For 13 crystals that contain oxygen, the table gives the densities as calculated with PBE in the unnamed code. The mean atomic mass is not computed but derived from the chemical formula.

```
crystal,structure,mean atomic mass (u),density (g/cm³)
Al2Te2O,P6/mmm,65.03,3.28
BaTa3O2,P6/mmm,118.70,9.72
La2O3,P-62m,65.16,4.68
MgHf2O2,I4/mmm,82.66,8.57
ZrTaSiBiO8,P1,53.10,7.34
Hf3NbO2,P-3m1,110.06,11.76
AlBiO4,P-43m,49.99,6.10
Ca2SnO3,P6/mmm,41.14,3.88
SrTa2O2,P6/mmm,96.30,9.14
TeO2,fluorite,53.20,6.79
Ge2BiO2,P6mm,77.25,7.46
Ta2SiO3,P4mm,73.00,9.81
Mg2O,P-3m1,21.54,2.59
```

Hf3NbO2 has the highest density in the table (11.76 g/cm³), and Mg2O has the lowest density (2.59 g/cm³). The crystals with a higher mean atomic mass mostly also have a higher density. One exception is Al2Te2O, whose mean atomic mass (65.03 u) is higher than that of AlBiO4 (49.99 u) while its density (3.28 g/cm³) is lower than that of AlBiO4 (6.10 g/cm³). The lower density of Al2Te2O relative to AlBiO4, despite heavier atoms, follows from its larger volume per atom: 32.95 Å³ for Al2Te2O and 13.60 Å³ for AlBiO4. Likewise, La2O3 has a higher mean atomic mass than ZrTaSiBiO8 (65.16 u vs. 53.10 u) but a lower density (4.68 g/cm³ vs. 7.34 g/cm³). Although the atoms of La2O3 are heavier than those of ZrTaSiBiO8, they occupy more room (23.11 Å³ against 12.02 Å³ per atom), which makes La2O3 the less dense of the two. The 4 crystals that contain tantalum have a mean density of 9.00 g/cm³, the others one of 6.12 g/cm³.